For this table I ran VASP with HSE06 on 11 point defects in crystals that contain aluminium and took their maximum gap near the Fermi level and maximum atomic spin moment from the output. The atomic positions and cells were taken from a prior PBEsol relaxation.

| crystal | crystal structure | defect | max. gap near the Fermi level (eV) | max. spin moment of an atom (μB) |
|---|---|---|---|---|
| Al3GaO6 | R3 | Zn-doped, cell of 40 atoms | 6.086 | 0.1 |
| AlBN2 | P3m1 | Zn-doped, cell of 36 atoms | 4.586 | 0.2 |
| LaAlO3 | R-3c | Ta-doped, cell of 40 atoms | 3.786 | 1.4 |
| AlN | wurtzite | Sn-doped, cell of 48 atoms | 3.743 | 0.2 |
| ScAlIn2O6 | R3 | 25% Ge | 2.500 | 0.4 |
| Al2CdS4 | spinel | 6.25% As | 1.659 | 0.3 |
| Al4AsP3 | Cm | Al vacancy (site 2 of 4), cell of 31 atoms | 1.291 | 0.3 |
| GaAlAs2 | Cm | Hg-doped, cell of 36 atoms | 1.227 | 0.1 |
| AlSb | wurtzite | Al vacancy, +0.8% biaxial strain in the (0001) plane, cell of 35 atoms | 0.798 | 0.3 |
| Al3InN4 | P3m1 | Al vacancy (site 2 of 3), cell of 31 atoms | 0.664 | 0.6 |
| Al3Sb2P | Imm2 | Sn-doped, cell of 30 atoms | 0.575 | 0.2 |

I get the largest maximum gap near the Fermi level for Zn-doped Al3GaO6 (6.086 eV) and the smallest maximum gap near the Fermi level for Sn-doped Al3Sb2P (0.575 eV). I looked for a trend between maximum atomic spin moment and maximum gap near the Fermi level, but the values look scattered. Split by whether they contain oxygen, the crystals give mean maximum gaps near the Fermi level of 4.124 eV (those 3) and 1.818 eV (the rest).